r2SCAN calculations in VASP supply the defect formation energy and density of states near the Fermi level for the 15 calcium vacancies of this table.

```
crystal	crystal structure	defect	defect formation energy (eV)	DOS within 0.4 eV of the Fermi level (states/eV per atom)
CaAg	CsCl type	Ca vacancy, cell of 31 atoms	1.8	0.601
Ca6SiBiN2	Fm-3m	Ca vacancy, cell of 39 atoms	4.2	0.591
CaCd3O4	P4/mmm	Ca vacancy, cell of 31 atoms	9.1	0.580
CaCo2P2	I4/mmm	Ca vacancy, cell of 24 atoms	3.3	0.474
CaN2	I4/mmm	Ca vacancy, cell of 23 atoms	1.0	0.443
Ca2Ge2Sn	P4/mbm	Ca vacancy, cell of 29 atoms	3.1	0.429
CaPd2P2	I4/mmm	Ca vacancy, cell of 24 atoms	3.4	0.409
Ca2In8Ag	P4/mmm	Ca vacancy, cell of 32 atoms	1.8	0.407
CaCuSb	P6_3/mmc	Ca vacancy, cell of 23 atoms	3.4	0.329
Ca3LaSi8	P-4m2	Ca vacancy (site 2 of 2), cell of 23 atoms	3.2	0.312
CaNi3O4	Pm-3n	Ca vacancy, cell of 31 atoms	6.6	0.282
SrCaCu2P2	P-3m1	Ca vacancy, cell of 23 atoms	3.8	0.208
CaRh2B2	Fddd	Ca vacancy, cell of 29 atoms	3.5	0.205
CaCuP	P6_3/mmc	Ca vacancy, cell of 23 atoms	3.7	0.202
CaGa2Sb2	R-3m	Ca vacancy, cell of 34 atoms	2.6	0.148
```

In this table, the defect formation energy and the density of states near the Fermi level show no clear relation. The 3 crystals that contain copper have a mean density of states near the Fermi level of 0.246 states/eV per atom. The others average 0.407 states/eV per atom. Each defect is neutral, and its energy is for atoms exchanged with the pure elements.